## Density of states near the Fermi level, distance to the site's neighbours and change in volume per atom of point defects in crystals that contain hafnium

For 13 point defects in crystals that contain hafnium, the table reports density of states near the Fermi level, distance to the site's neighbours and change in volume per atom as obtained from calculations with PBE. These calculations were carried out in GPAW 26.7.0.

```
crystal,crystal structure,defect,DOS within 0.4 eV of the Fermi level (states/eV per atom),mean distance to neighbours (Å),change in volume (%)
Hf5Ga3,P6_3/mcm,5% Nb,0.697,3.225,-0.74
ZrHfGa3Au,R3m,"Zn-doped, cell of 24 atoms",0.620,2.618,-0.28
HfGe,P-3m1,12.5% As,0.585,2.531,2.21
ZrHfTi2Si4,Pm,25% As,0.476,2.708,2.01
Hf2S,Cmcm,"Br-doped, −0.75% biaxial strain in the (11-20) plane, cell of 24 atoms",0.474,2.724,0.49
HfTiSi2,P2_1/m,"25% Zr, +3% biaxial strain in the (100) plane",0.411,2.761,0.24
Hf5Al2C3,R-3m,"S-doped, cell of 30 atoms",0.320,2.441,1.49
HfTi3Si8,Amm2,12.5% In,0.314,2.913,5.44
HfN,rock salt,"S-doped, cell of 32 atoms",0.309,2.467,3.09
Hf2TiNbN4,Pmn2_1,25% Na,0.277,2.319,-0.13
Hf3TaC4,R-3m,"Cl-doped, cell of 32 atoms",0.242,2.511,2.40
HfTi2C3,P-3m1,12.5% W,0.222,2.182,-0.20
HfC,rock salt,"Zr-doped, cell of 32 atoms",0.142,2.339,0.17
```

Crystals with a larger distance to the site's neighbours tend to have a higher density of states near the Fermi level. One exception concerns HfTi3Si8 with 12.5% In and HfGe with 12.5% As. Of the two, HfTi3Si8 with 12.5% In has the larger distance to the site's neighbours, at 2.913 Å compared with 2.531 Å. Its density of states near the Fermi level of 0.314 states/eV per atom is nevertheless lower than the 0.585 states/eV per atom found for HfGe with 12.5% As.

HfTiSi2 with 25% Zr likewise breaks the pattern relative to Zn-doped ZrHfGa3Au. It has the larger distance to the site's neighbours of the two, 2.761 Å compared with 2.618 Å. Its density of states near the Fermi level is nonetheless lower, 0.411 states/eV per atom compared with 0.620 states/eV per atom. The density of states near the Fermi level ranges from 0.142 states/eV per atom for Zr-doped HfC to 0.697 states/eV per atom for Hf5Ga3 with 5% Nb. HfGe with 12.5% As and Cl-doped Hf3TaC4 have nearly the same distance to the site's neighbours, 2.531 Å and 2.511 Å. Their densities of states near the Fermi level differ clearly, at 0.585 states/eV per atom and 0.242 states/eV per atom.